The following change in volume per atom, maximum gap near the Fermi level and distance to the site's neighbours values were obtained from VASP calculations with PBE. The set comprised 10 point defects in crystals that contain selenium.

\begin{tabular}{lrrrrr}
\hline
crystal & crystal structure & defect & change in volume (\%) & max. gap near the Fermi level (eV) & mean distance to neighbours (Å) \\
\hline
AlAgSeS & Cc & 12.5\% Si & 0.578 & 1.12 & 2.372 \\
Ge2SnTe2Se & P3m1 & S-doped, cell of 24 atoms & -1.889 & 0.31 & 2.527 \\
Cd2SeS & P3m1 & 8.33\% As & -0.086 & 0.41 & 2.624 \\
Y2MgSe4 & spinel & 12.5\% Hf & -1.841 & 1.24 & 2.722 \\
MgPbSeS & R3m & P-doped, cell of 28 atoms & -0.496 & 0.75 & 2.734 \\
Mg2SeS & P-4m2 & Te-doped, cell of 32 atoms & 1.583 & 2.42 & 2.744 \\
Mg3Se2S & I-4m2 & 25\% Sb & 4.610 & 1.27 & 2.778 \\
RbLuSe2 & R-3m & As-doped, cell of 28 atoms & 0.471 & 1.65 & 2.847 \\
MgSe & rock salt & I-doped, cell of 54 atoms & 1.934 & 1.72 & 2.994 \\
Mg2TeSe & P-4m2 & I-doped, cell of 32 atoms & 0.965 & 1.78 & 2.996 \\
\hline
\end{tabular}

As a rule, where the change in volume per atom was larger, the maximum gap near the Fermi level was larger too. The trend did not hold for Mg3Se2S with 25% Sb compared with I-doped Mg2TeSe. Although Mg3Se2S with 25% Sb had the larger change in volume per atom (4.610 % versus 0.965 %), its maximum gap near the Fermi level (1.27 eV) was smaller than that of I-doped Mg2TeSe (1.78 eV). Comparing Cd2SeS with 8.33% As with Y2MgSe4 with 12.5% Hf gave one more exception. For Cd2SeS with 8.33% As, the change in volume per atom was larger (−0.086 % as opposed to −1.841 %), whereas the maximum gap near the Fermi level was smaller (0.41 eV as opposed to 1.24 eV). Of all entries, Mg3Se2S with 25% Sb had the largest change in volume per atom (4.610 %) and S-doped Ge2SnTe2Se the smallest (−1.889 %).